## Band gap and mean nearest-neighbour distance in a set of crystals of space group P-43m

The following table holds calculated values. It gives the band gap and mean nearest-neighbour distance for 11 crystals of space group P-43m. The calculations used PW91 in SIESTA 5.4.2. Unlike the other columns, the mean atomic mass does not come from the calculations. It is read off the formula.

```
crystal   band gap (eV)  mean atomic mass (u)  mean nearest-neighbour distance (Å)
Na3LiBr4          4.409                  49.4                                2.715
Na3LiI4           4.024                  72.9                                2.946
Na3CuI4           2.360                  80.0                                2.809
Na3CuCl4          2.004                  34.3                                2.485
Na3CuBr4          1.925                  56.5                                2.620
Zn3CdTe4          1.048                 102.4                                2.696
ZnCd3Te4          0.771                 114.1                                2.744
Si3Ge5            0.261                  55.9                                2.451
Si4GeC3           0.000                  27.6                                2.019
Ge5C3             0.000                  49.9                                2.119
Au4NF             0.000                 136.8                                2.038
```

Take Na3CuCl4 2.004 eV, Na3CuBr4 1.925 eV, Na3CuI4 2.360 eV. These crystals differ in one element only, which moves down its group. The band gap does not change in one direction throughout. The table shows a tendency. The mean nearest-neighbour distance mostly grows with the band gap. Na3CuCl4 and ZnCd3Te4 go against this tendency. The band gap of Na3CuCl4 is larger, at 2.004 eV against 0.771 eV. Yet its mean nearest-neighbour distance is smaller, at 2.485 Å against 2.744 Å. The mean band gap is 2.944 eV for the 5 crystals that contain sodium. It is 0.347 eV for all other crystals.